Table of minimum direct gap, density and mean nearest-neighbour distance for crystals of space group P-3m1

For 9 crystals of space group P-3m1, the table gives the minimum direct gap, density and mean nearest-neighbour distance as we calculate them with LDA+U, using SIESTA.

```json
[
  {"crystal": "Sr2NiPtO6", "minimum direct gap (eV)": 1.17, "density (g/cm³)": 7.006, "mean nearest-neighbour distance (Å)": 2.03},
  {"crystal": "Ca2NiPtO6", "minimum direct gap (eV)": 1.28, "density (g/cm³)": 6.157, "mean nearest-neighbour distance (Å)": 1.98},
  {"crystal": "AlInCu2O4", "minimum direct gap (eV)": 1.93, "density (g/cm³)": 6.009, "mean nearest-neighbour distance (Å)": 1.88},
  {"crystal": "AlGaCu2O4", "minimum direct gap (eV)": 2.85, "density (g/cm³)": 5.886, "mean nearest-neighbour distance (Å)": 1.86},
  {"crystal": "ScInCu2O4", "minimum direct gap (eV)": 1.67, "density (g/cm³)": 5.687, "mean nearest-neighbour distance (Å)": 1.89},
  {"crystal": "ScGaCu2O4", "minimum direct gap (eV)": 2.20, "density (g/cm³)": 5.541, "mean nearest-neighbour distance (Å)": 1.87},
  {"crystal": "AlInCu2Se4", "minimum direct gap (eV)": 0.80, "density (g/cm³)": 5.142, "mean nearest-neighbour distance (Å)": 2.36},
  {"crystal": "ScAlCu2O4", "minimum direct gap (eV)": 2.59, "density (g/cm³)": 4.989, "mean nearest-neighbour distance (Å)": 1.87},
  {"crystal": "AlInCu2S4", "minimum direct gap (eV)": 1.37, "density (g/cm³)": 4.100, "mean nearest-neighbour distance (Å)": 2.22}
]
```

The mean nearest-neighbour distance is largest for AlInCu2Se4, at 2.36 Å, and smallest for AlGaCu2O4, at 1.86 Å. In most cases, a larger mean nearest-neighbour distance goes with a smaller minimum direct gap. AlInCu2S4 and Sr2NiPtO6 go against this tendency. The mean nearest-neighbour distance of AlInCu2S4 is larger (2.22 Å against 2.03 Å), yet its minimum direct gap is larger (1.37 eV against 1.17 eV). ScInCu2O4 and ScAlCu2O4 have nearly the same mean nearest-neighbour distance (1.89 Å and 1.87 Å), but clearly different values of minimum direct gap: 1.67 eV and 2.59 eV.